**Density, formation energy and lattice parameter a across a set of crystals of space group R-3m that contain oxygen**

Using VASP at the TM level, we computed the density, formation energy and lattice parameter a of 7 crystals of space group R-3m that contain oxygen. The table collects these results.

| crystal | density (g/cm³) | formation energy (eV/atom) | a (Å) |
|---|---|---|---|
| LaSiO | 5.098 | -2.1926 | 3.95 |
| ScSiO | 3.386 | -2.1513 | 3.61 |
| Sc2AsO | 4.893 | -2.0358 | 3.50 |
| LiInO2 | 5.879 | -1.8561 | 3.18 |
| CuPdO2 | 7.558 | -0.4585 | 2.92 |
| NiPdO2 | 7.710 | -0.7346 | 2.85 |
| CoPdO2 | 7.956 | -0.9766 | 2.83 |

Crystals with a larger lattice parameter a mostly have a lower density, although this is a tendency rather than a strict rule. The tendency does not hold for LaSiO and ScSiO. The lattice parameter a of LaSiO is larger, 3.95 Å against 3.61 Å, but its density, 5.098 g/cm³, is higher than that of ScSiO, 3.386 g/cm³. Split the table into the 3 crystals that contain palladium and the rest. The mean density is 7.741 g/cm³ in the first group and 4.814 g/cm³ in the second. The density ranges from 3.386 g/cm³ for ScSiO to 7.956 g/cm³ for CoPdO2.